Crystals that contain sulfur: calculated density and mean nearest-neighbour distance

Using VASP 6.6.1 with optB86b-vdW, we obtained the density and mean nearest-neighbour distance of 11 crystals that contain sulfur, listed below. We list the mean atomic mass for reference. It follows from the formula.

| crystal | structure | density (g/cm³) | mean atomic mass (u) | mean nearest-neighbour distance (Å) |
|---|---|---|---|---|
| Pb2SeS | R-3m | 7.887 | 131.4 | 3.005 |
| Y4Te4SeS | Imm2 | 4.729 | 97.7 | 2.897 |
| Y2Te2S | P-6m2 | 4.622 | 93.0 | 2.886 |
| Ge3Se2S | P-3m1 | 5.278 | 68.0 | 2.763 |
| InTlS2 | I222 | 6.252 | 95.8 | 2.719 |
| ScSb2S4I | P4/mmm | 3.585 | 68.0 | 2.703 |
| Cd4TeSeS2 | P4mm | 6.274 | 90.0 | 2.668 |
| SnS2 | P6_3mc | 4.386 | 60.9 | 2.592 |
| TiSnSe2S2 | P3m1 | 4.759 | 64.8 | 2.558 |
| HfS2 | CdI2 type | 6.101 | 80.9 | 2.543 |
| SrNbSbS6 | P312 | 3.600 | 55.0 | 2.523 |

- Crystals with a higher mean atomic mass tend to have a larger mean nearest-neighbour distance as well.
- For Cd4TeSeS2 and Ge3Se2S the pattern is reversed: Cd4TeSeS2 leads in mean atomic mass (90.0 u against 68.0 u), yet its mean nearest-neighbour distance is smaller (2.668 Å against 2.763 Å).
- Another counterexample comes from HfS2 and SnS2. Although HfS2 shows the higher mean atomic mass of the two, at 80.9 u against 60.9 u, its mean nearest-neighbour distance is smaller, with 2.543 Å for HfS2 and 2.592 Å for SnS2.
- Among these crystals, Pb2SeS has the largest mean nearest-neighbour distance (3.005 Å) and SrNbSbS6 the smallest (2.523 Å).